## Computed density and volume per atom of crystals that contain sulfur

Using Quantum ESPRESSO with revPBE, we calculated the density and volume per atom of 13 crystals that contain sulfur. Here are the numbers.

```
crystal    structure  density (g/cm³)  volume per atom (Å³)
NiS        NiAs type              5.5                13.634
RuS2            Pa-3              6.0                15.177
ZrS        rock salt              5.7                18.070
LuS        rock salt              8.8                19.611
Hf3P2S3        P-62m              7.3                19.824
ZnS         wurtzite              3.9                20.679
SrMgS2          R-3m              3.2                23.059
MgS      zinc blende              2.0                23.608
CaS        rock salt              2.5                23.926
LiInS2         I-42d              3.2                23.980
BaMgS2          R-3m              3.7                25.511
Mg2SeS          P3m1              2.6                25.521
SrSnS3          Amm2              3.8                26.234
```

- Looking at the volume per atom, SrSnS3 comes out on top with 26.234 Å³, and NiS comes last with 13.634 Å³.
- Broadly speaking, the crystals whose density is higher are the ones whose volume per atom is smaller.
- For SrSnS3 against MgS it works the other way: the higher density belongs to SrSnS3 (3.8 g/cm³ against 2.0 g/cm³), but the volume per atom of SrSnS3 is larger (26.234 Å³ against 23.608 Å³).
- SrSnS3 has the larger volume per atom but still the higher density, since its atoms weigh 60.50 u on average, compared with 28.18 u in MgS.
- If we take only the 4 crystals that contain magnesium, the mean volume per atom is 24.425 Å³. For the rest it is 20.126 Å³.

As is usual for revPBE, volumes run slightly large and densities slightly small compared with measurements.